## Computed values of density of states near the Fermi level, bulk modulus and volume per atom, crystals that contain cobalt

We ran PBEsol calculations in the unnamed code for 6 crystals that contain cobalt. The table gives the resulting density of states near the Fermi level, bulk modulus and volume per atom for each of them.

| crystal | structure | DOS within 0.2 eV of the Fermi level (states/eV per atom) | bulk modulus (GPa) | volume per atom (Å³) |
|---|---|---|---|---|
| CoSi2 | fluorite | 0.342 | 194.5 | 12.5 |
| Al4CoNiRu2 | I4/mmm | 0.504 | 197.0 | 12.4 |
| Al5Co2NiIr2 | P2/m | 0.415 | 208.8 | 12.3 |
| CoGe2 | fluorite | 0.449 | 140.3 | 14.5 |
| Al2Co | antifluorite | 0.625 | 125.1 | 14.7 |
| AlCoCuRu | P4mm | 1.169 | 203.3 | 12.1 |

Al5Co2NiIr2 has the highest bulk modulus of all entries (208.8 GPa), while Al2Co has the lowest (125.1 GPa). Crystals with a larger volume per atom mostly have a lower bulk modulus. An exception: Al5Co2NiIr2 has a volume per atom of 12.3 Å³ and AlCoCuRu one of 12.1 Å³, so the volume per atom of Al5Co2NiIr2 is larger. Even so, the bulk modulus of Al5Co2NiIr2 (208.8 GPa) is higher than that of AlCoCuRu (203.3 GPa).